## Calculated surface energy, density of states near the Fermi level and mean nearest-neighbour distance of films that contain boron

Each row gives surface energy, density of states near the Fermi level and mean nearest-neighbour distance for one of 12 films that contain boron. The values come from PBEsol calculations in the unnamed code.

```
crystal       crystal structure    film  surface energy (J/m²)  DOS within 0.2 eV of the Fermi level (states/eV per atom)  mean nearest-neighbour distance (Å)
TiB2(11-20)              P6/mmm   7.5 Å                   4.40                                                       0.45                               1.9204
ThB6(311)                 Pm-3m   3.7 Å                   2.44                                                       0.44                               1.8070
HfVB2(110)               Pmn2_1   8.2 Å                   3.45                                                       0.54                               2.0189
NiB(001)                   Cmcm   8.9 Å                   2.81                                                       0.29                               1.9264
LaNiBP(100)              P4/nmm  10.1 Å                   1.26                                                       0.43                               2.1495
AlBP2(100)                 C2/m  11.8 Å                   0.80                                                       0.23                               2.0042
ZrCoBC(100)              P4/nmm   8.4 Å                   3.13                                                       0.53                               1.8180
MgB2(10-11)              P6/mmm   6.3 Å                   2.11                                                       0.39                               1.9060
Ta2BP(11-20)               R-3m   6.7 Å                   2.73                                                       0.52                               2.2601
NbB2(10-11)              P6/mmm   8.3 Å                   2.18                                                       0.25                               1.9484
Fe2B(100)                I4/mcm   7.5 Å                   3.75                                                       0.87                               2.0828
HfB2(10-11)              P6/mmm  10.6 Å                   3.30                                                       0.25                               1.9997
```

The mean nearest-neighbour distance does not follow the density of states near the Fermi level in any clear way in these data. ZrCoBC(100) and Ta2BP(11-20) have nearly the same density of states near the Fermi level, 0.53 states/eV per atom and 0.52 states/eV per atom. Their mean nearest-neighbour distances differ clearly: 1.8180 Å against 2.2601 Å.